Below are the calculated minimum direct gaps of 8 crystals of space group P3m1. The calculations used LDA as implemented in GPAW 26.7.0. The calculations start from structures that had previously been relaxed with rev-vdW-DF2. The mean atomic mass depends only on the formula of a crystal and is therefore not part of the calculated results.

| crystal | minimum direct gap (eV) | mean atomic mass (u) |
|---|---|---|
| PbBi2Sb2Te7 | 0.204 | 146.8 |
| SnBi2Sb2Te7 | 0.164 | 139.4 |
| GeBi2Sb2Te7 | 0.205 | 135.6 |
| HfPtSe2S2 | 0.973 | 99.3 |
| YGe2SbSe5 | 0.678 | 83.4 |
| AlGe2BiS5 | 0.698 | 60.2 |
| ZrSnS4 | 1.391 | 56.4 |
| ScGe2SbS5 | 0.810 | 52.5 |

- In most pairs of crystals, the one with the higher mean atomic mass has the smaller minimum direct gap.
- The comparison of HfPtSe2S2 with AlGe2BiS5 runs against the tendency: the mean atomic mass of HfPtSe2S2 is higher (99.3 u against 60.2 u), whereas its minimum direct gap is larger (0.973 eV against 0.698 eV).
- In the series GeBi2Sb2Te7 0.205 eV, SnBi2Sb2Te7 0.164 eV, PbBi2Sb2Te7 0.204 eV, only one element changes, moving down a group of the periodic table, but the minimum direct gap does not change in a single direction.

It should be kept in mind that these calculations say nothing about whether each crystal can actually be made. Some of them are known only on paper.